The table lists the refractive index and band gap of 9 crystals of space group Fm-3m. All values were calculated with PBE in Quantum ESPRESSO 7.5. The structures used here come from an earlier relaxation with PBEsol.

```
crystal	long-wavelength refractive index	band gap (eV)
Cs2AgSbCl6	2.17	1.23
Na2TiCl6	1.94	1.98
Na2LiAlH6	1.91	2.67
K2TiCl6	1.87	2.10
K2PtCl6	1.84	1.75
Ag2SiF6	1.63	2.39
Cs2AlAgF6	1.60	3.52
YScF6	1.44	6.90
K2SiF6	1.38	7.60
```

There is a trend in the table. Crystals with a larger band gap tend to have a lower refractive index. Compare Na2LiAlH6 with K2PtCl6. The band gap is larger for Na2LiAlH6 (2.67 eV) than for K2PtCl6 (1.75 eV). But the refractive index of Na2LiAlH6 (1.91) is higher than that of K2PtCl6 (1.84).

These results say nothing about whether the crystals can be made. Some of them exist only on paper.